Below are the density of states near the Fermi level and Young's modulus of 7 crystals of three elements. All values come from LDA calculations run in Quantum ESPRESSO.

| crystal | DOS within 0.2 eV of the Fermi level (states/eV per atom) | Young's modulus (GPa) |
|---|---|---|
| Al2AsP (R-3m) | 0.32 | 128 |
| LaSc3B (Pm-3m) | 1.40 | 73 |
| PtWMo2 (P4/mmm) | 0.80 | 354 |
| BaTaO3 (cubic perovskite) | 0.22 | 273 |
| LiCo2Ge (Heusler) | 0.55 | 283 |
| ScPd2Sn (Heusler) | 0.48 | 101 |
| Ti2VC3 (I4/mmm) | 0.35 | 517 |

No clear connection between the Young's modulus and the density of states near the Fermi level appears in these data. The density of states near the Fermi level is highest for LaSc3B (1.40 states/eV per atom) and lowest for BaTaO3 (0.22 states/eV per atom).